The surface energy and mean nearest-neighbour distance shown here for 9 films with (10-10) faces that contain carbon come from PBE calculations run in Quantum ESPRESSO.

| crystal | crystal structure | film | surface energy (J/m²) | mean nearest-neighbour distance (Å) |
|---|---|---|---|---|
| Ti3CN2(10-10) | P-3m1 | 10.5 Å | 2.97 | 2.020 |
| Ti2NbCN2(10-10) | P-3m1 | 7.9 Å | 2.50 | 2.027 |
| ZrHf2CN2(10-10) | P-3m1 | 5.6 Å | 2.69 | 2.075 |
| ZrTa2C3(10-10) | P-3m1 | 8.4 Å | 3.53 | 2.094 |
| WMoC2(10-10) | P-3m1 | 5.1 Å | 2.44 | 2.110 |
| Zr2CO(10-10) | R-3m | 5.7 Å | 2.49 | 2.126 |
| ZrHf2C3(10-10) | P-3m1 | 8.6 Å | 3.85 | 2.196 |
| Zr2CN(10-10) | P-3m1 | 5.6 Å | 2.26 | 2.225 |
| Zr2BC(10-10) | R-3m | 5.8 Å | 3.10 | 2.225 |

For this set of crystals, mean nearest-neighbour distance and surface energy vary without any clear connection. Of all entries, ZrHf2C3(10-10) has the highest surface energy, at 3.85 J/m², and Zr2CN(10-10) the lowest, at 2.26 J/m².